# Crystals that contain gallium: calculated band gaps

The band gaps in this table belong to 11 crystals that contain gallium and result from calculations with WC in Quantum ESPRESSO. The crystal structures were relaxed with PBE before these calculations. Unlike the other columns, the mean atomic mass comes from the chemical formula, not from a calculation.

```
crystal,structure,mean atomic mass (u),band gap (eV)
CaAl2Ga2O7,P-1,28.8,3.11
Al2GaInO6,Cm,33.5,2.42
YGa2InO6,R3,43.9,2.21
GaN,zinc blende,41.9,1.44
AlGa2N3,P-3m1,34.7,1.30
Sc2GaInN4,C2,41.3,1.18
Ga2BAsN4,Pm,35.2,0.38
GaN,rock salt,41.9,0.23
Ga2InAsN2,I-4m2,59.5,0.00
GaInTe2,I222,109.9,0.00
AlGa2InSb4,P3m1,96.0,0.00
```

Averaged over the 3 crystals that contain oxygen, the band gap comes to 2.58 eV. The other crystals give a mean of 0.57 eV. The band gap and the mean atomic mass mostly move in opposite directions: where the band gap is larger, the mean atomic mass is usually lower. YGa2InO6 and Ga2BAsN4 go against the tendency. The band gap of YGa2InO6 is larger (2.21 eV, compared with 0.38 eV), and still its mean atomic mass is higher: 43.9 u compared with 35.2 u.

Whether all of these crystals can be made is a question these calculations do not answer. Some exist only on paper.